For 11 point defects in crystals that contain magnesium we calculated the distance to the site's neighbours and change in volume per atom with PBEsol in the unnamed code. The values are set out in the following table.

```
crystal,crystal structure,defect,mean distance to neighbours (Å),change in volume (%)
Mg2SiO4,P-3m1,3.12% N,1.7372,0.45
MgBi2O6,P4_2/mnm,6.25% As,1.8835,-1.74
MgB4,Pnma,"Ge-doped, cell of 40 atoms",2.0596,4.12
Mg2ZnO3,P-3m1,16.7% N,2.0789,0.25
MgS,P6_3mc,"N-doped, cell of 48 atoms",2.0931,-2.13
MgO2,Pa-3,"Y-doped, cell of 48 atoms",2.2392,2.76
MgInAg2F7,Imma,"Hg-doped, cell of 44 atoms",2.3217,-0.31
Mg2C,antifluorite,2.5% Se,2.3682,1.89
MgSnAsP,I2_12_12_1,"Ga-doped, cell of 32 atoms",2.4158,-1.41
MgCu2SiS4,Pmn2_1,"Cl-doped, cell of 32 atoms",2.4921,1.60
MgMnCr4Se8,F-43m,"Cd-doped, cell of 28 atoms",2.7318,1.69
```

Ge-doped MgB4 shows the largest change in volume per atom in the table, at 4.12 %, whilst N-doped MgS shows the smallest, at -2.13 %. The distance to the site's neighbours and the change in volume per atom do not appear to be related in any consistent way here.